The table lists maximum shift of a host atom and outward shift of the neighbours for 9 sulfur vacancies in crystals that contain sulfur, calculated with PET-OMAD-S in UPET.

```
crystal,crystal structure,defect,max. shift of a host atom (Å),mean outward shift of neighbours (Å)
Be3CdSeS3,P3m1,"S vacancy (site 3 of 3), cell of 31 atoms",0.1,0.1
Pt2TeS,–,"S vacancy, sheet, cell of 35 atoms",0.2,0.2
Sn4TeSe2S5,Cm,"S vacancy (site 4 of 4), cell of 23 atoms",0.5,0.1
SiS2,I-42d,"S vacancy, cell of 29 atoms",0.6,-0.3
Zn5Se2S3,R3m,"S vacancy (site 1 of 3), cell of 29 atoms",0.7,-0.1
ZnS,P6_3mc,"S vacancy (site 2 of 3), cell of 35 atoms",0.7,-0.2
Hg2SeS,P-4m2,"S vacancy, cell of 31 atoms",0.8,0.0
Ge6Te3SeS2,P1,"S vacancy (site 1 of 2), cell of 23 atoms",0.9,-0.1
ScZrAgS4,Imma,"S vacancy (next to 1 Ag, 1 Sc and 2 Zr), cell of 27 atoms",1.7,-0.4
```

Of all entries, the S vacancy in Pt2TeS has the largest outward shift of the neighbours, 0.2 Å, and the S vacancy in ScZrAgS4 the smallest, −0.4 Å. Sorting by outward shift of the neighbours roughly reverses the order by maximum shift of a host atom: the larger the outward shift of the neighbours, the smaller the maximum shift of a host atom, on the whole. Not every pair follows the rule. The outward shift of the neighbours of the S vacancy in Hg2SeS is larger than that of the S vacancy in SiS2, 0.0 Å against −0.3 Å, yet its maximum shift of a host atom, 0.8 Å, is larger than that of the S vacancy in SiS2, 0.6 Å. Averaged over the 3 crystals that contain tellurium, the outward shift of the neighbours is 0.1 Å. The others average −0.1 Å.